I calculated band gaps for 16 crystals of space group Pnnm with HSE06@PBE, using GPAW. The results are collected in the table below. All structures used here had first been relaxed with PBEsol. The column with the mean atomic mass comes from the formulas, not from the calculations.

| crystal | mean atomic mass (u) | band gap (eV) |
|---|---|---|
| InSe | 96.9 | 0.78 |
| GeC | 42.3 | 0.79 |
| Ca3In2As4 | 72.2 | 0.82 |
| SiC | 20.0 | 1.01 |
| RuP2 | 54.3 | 1.12 |
| OsAs2 | 113.4 | 1.21 |
| InS | 73.4 | 1.52 |
| GaS | 50.9 | 2.97 |
| ZnCl2 | 45.4 | 4.70 |
| SrCl2 | 52.8 | 6.73 |
| Al2SiO5 | 20.3 | 6.78 |
| CaCl2 | 37.0 | 7.20 |
| Mg3B2O6 | 17.3 | 7.30 |
| AlHO2 | 15.0 | 7.98 |
| MgBe2B2O6 | 14.5 | 8.14 |
| CaF2 | 26.0 | 9.10 |

As a rule, the mean atomic mass is lower where the band gap is larger, though not in every case. This does not hold for SrCl2 and SiC. Although SrCl2 has the larger band gap (6.73 eV against 1.01 eV), its mean atomic mass of 52.8 u is higher than that of SiC, 20.0 u.